# Point defects in crystals that contain aluminium, calculated maximum shift of a host atom, maximum gap near the Fermi level, defect formation energy and outward shift of the neighbours

Below are maximum shift of a host atom, maximum gap near the Fermi level, defect formation energy and outward shift of the neighbours for 9 point defects in crystals that contain aluminium. These are calculated values, obtained with PBE in VASP.

```
crystal     crystal structure                                             defect  max. shift of a host atom (Å)  max. gap near the Fermi level (eV)  defect formation energy (eV)  mean outward shift of neighbours (Å)
Al3In3As5P               Pmm2  As-on-In antisite (site 2 of 3), cell of 24 atoms                            0.0                               0.352                          1.56                                 -0.01
Al3GaAs2P2               Pmm2   P-on-Al antisite (site 2 of 3), cell of 32 atoms                            0.1                               0.373                          2.79                                  0.06
Al2SbAs                    Cm  As-on-Sb antisite (site 3 of 3), cell of 24 atoms                            0.1                               0.660                         -0.70                                 -0.13
AlGa2In3P6               P3m1  Al-on-In antisite (site 3 of 3), cell of 36 atoms                            0.2                               0.797                         -0.92                                 -0.15
Al2AsP                    R3m                 P-on-As antisite, cell of 52 atoms                            0.1                               1.436                         -0.31                                 -0.07
AlInO3                     Cm  In-on-Al antisite (4-fold site), cell of 30 atoms                            0.3                               1.534                          3.59                                  0.24
AlBN2                     R3m                        B vacancy, cell of 27 atoms                            0.5                               2.155                          5.71                                  0.19
AlGaB4N6                 P3m1                Al-on-Ga antisite, cell of 48 atoms                            0.1                               3.374                         -2.25                                 -0.04
Al3GaO6                    R3                Al-on-Ga antisite, cell of 40 atoms                            0.1                               4.688                         -3.00                                 -0.06
```

Crystals with a higher defect formation energy mostly have a larger outward shift of the neighbours as well. Compare the As-on-Sb antisite in Al2SbAs with the Al-on-Ga antisite in AlGaB4N6. The defect formation energy is -0.70 eV for the As-on-Sb antisite in Al2SbAs and -2.25 eV for the Al-on-Ga antisite in AlGaB4N6. The outward shift of the neighbours is -0.13 Å for the As-on-Sb antisite in Al2SbAs and -0.04 Å for the Al-on-Ga antisite in AlGaB4N6, so the As-on-Sb antisite in Al2SbAs has the smaller outward shift of the neighbours despite its higher defect formation energy. Of all crystals listed, the In-on-Al antisite in AlInO3 has the largest outward shift of the neighbours (0.24 Å) and the Al-on-In antisite in AlGa2In3P6 the smallest (-0.15 Å). Only neutral defects are considered. The reference for exchanged atoms is the pure elements.